## Computed elastic constant C13 and transverse speed of sound for crystals of space group I4/mmm that contain germanium

The following table contains calculated elastic constant C13 and transverse speed of sound for 6 crystals of space group I4/mmm that contain germanium. The calculations were done with PET-OMat-S in UPET.

| crystal | C13 (GPa) | transverse speed of sound (km/s) |
|---|---|---|
| WGe2 | 68.49 | 3.2 |
| ThRu2Ge2 | 101.40 | 2.6 |
| ZrFe2Ge2 | 138.27 | 2.6 |
| GdFe2Ge2 | 86.45 | 2.5 |
| CoNi2Ge6 | 92.99 | 2.1 |
| GdHf2Ge2 | 71.16 | 1.9 |

I could not identify a clear trend linking the elastic constants C13 to the transverse speeds of sound in this set. In this set, the elastic constant C13 is highest for ZrFe2Ge2 and lowest for WGe2.